For 11 crystals of space group Cm, the table gives the band gap and volume per atom as calculated with PBEsol in VASP.

```
crystal        band gap (eV)  volume per atom (Å³)
YScC3N6                2.006                11.609
YScAl4N6               2.529                11.949
Zr3SnO8                3.705                14.610
AlGaIn2S5O             0.677                18.911
CuAg2C3S3N3            2.040                19.764
La4Se3SO4              0.582                19.907
Zn4SeS3                1.778                20.013
Al2In2BAs5             0.341                22.651
Al5SbAs5P              0.168                23.416
ZnCdHg4Te3Se3          0.000                30.486
Cd4HgTe5               0.325                34.293
```

Of all crystals listed, Zr3SnO8 shows the largest band gap, at 3.705 eV, while ZnCdHg4Te3Se3 shows the smallest, at 0.000 eV. A larger volume per atom largely goes together with a smaller band gap, though not for every pair of crystals.

The tendency does not hold for Zr3SnO8 and YScC3N6. With a volume per atom of 14.610 Å³, Zr3SnO8 exceeds YScC3N6 (11.609 Å³) in this respect, but its band gap of 3.705 eV is larger than that of YScC3N6, which is 2.006 eV. The 3 crystals that contain nitrogen have a mean band gap of 2.192 eV, and the others one of 0.947 eV. Compared with measurement, band gaps from PBEsol are usually too small.